Calculated substitution energy and distance to the site's neighbours of point defects in crystals that contain oxygen

For 10 point defects in crystals that contain oxygen, the substitution energy and distance to the site's neighbours were calculated with SevenNet-0 in SevenNet 0.13.0. The results are given in the following table.

```
crystal    crystal structure                                                              defect  substitution energy (eV)  mean distance to neighbours (Å)
ZnO                 wurtzite                                          Be-doped, cell of 36 atoms                     -2.11                           1.7221
Mg2ZnCdO4                 Cm                                          La-doped, cell of 32 atoms                     -0.63                           2.2889
MgZn5O6                 P3m1                                           F-doped, cell of 36 atoms                      0.23                           2.2253
ZrO2                    Ccce  F-doped, −3.6% biaxial strain in the (110) plane, cell of 24 atoms                      0.65                           2.4261
Cd2SnO4                 Pbam                                          Sb-doped, cell of 28 atoms                      0.65                           2.0552
BaSrTa2O6             P4/mmm                                           F-doped, cell of 40 atoms                      1.56                           2.1577
GeO2                    Pbcn                                           H-doped, cell of 24 atoms                      3.56                           2.0167
Ta2O5                   Cmmm                                           N-doped, cell of 28 atoms                      4.48                           1.8952
Al3GaO6                   Cm                                           H-doped, cell of 40 atoms                      4.88                           2.1037
HfO2                  Pca2_1                                           H-doped, cell of 24 atoms                      5.42                           2.2147
```

The values of substitution energy do not follow those of distance to the site's neighbours in any recognizable pattern here. The distance to the site's neighbours is nearly the same for F-doped MgZn5O6 and H-doped HfO2 (2.2253 Å and 2.2147 Å), but their substitution energies differ clearly, at 0.23 eV and 5.42 eV.

Only neutral defects are considered here. Atoms added or removed are exchanged with the pure elements.